**Table of crystals of space group P4/mmm with density, volume per atom and density of states near the Fermi level**

For 7 crystals of space group P4/mmm I ran revTPSS calculations in VASP 6.6.1. The table gives the resulting density, volume per atom and density of states near the Fermi level. The mean atomic mass follows from the formula alone.

| crystal | density (g/cm³) | mean atomic mass (u) | volume per atom (Å³) | DOS within 0.2 eV of the Fermi level (states/eV per atom) |
|---|---|---|---|---|
| Al5Mo3 | 5.8 | 53 | 15.041 | 0.7 |
| TaWN2 | 15.6 | 98 | 10.439 | 0.5 |
| TaCrN2 | 11.0 | 65 | 9.875 | 0.4 |
| TiNbC2 | 6.4 | 41 | 10.658 | 0.3 |
| ZrNbC2 | 7.2 | 52 | 11.974 | 0.3 |
| HfNbC2 | 10.5 | 74 | 11.690 | 0.3 |
| TaNbAl6 | 5.8 | 54 | 15.656 | 0.1 |

The density increases steadily along TiNbC2 6.4 g/cm³, ZrNbC2 7.2 g/cm³, HfNbC2 10.5 g/cm³, where only one element changes, down its group. Where the density is higher, the volume per atom is mostly smaller. TaWN2 and TaCrN2 go against this. TaWN2 has the higher density (15.6 g/cm³ against 11.0 g/cm³), yet its volume per atom is larger: 10.439 Å³ against 9.875 Å³. Heavier atoms explain the result. TaWN2 takes up more volume per atom than TaCrN2, but its mean atomic mass of 98 u against 65 u makes it the denser of the two. I split the table: 4 crystals contain niobium, with a mean density of 7.5 g/cm³. The rest have a mean of 10.8 g/cm³.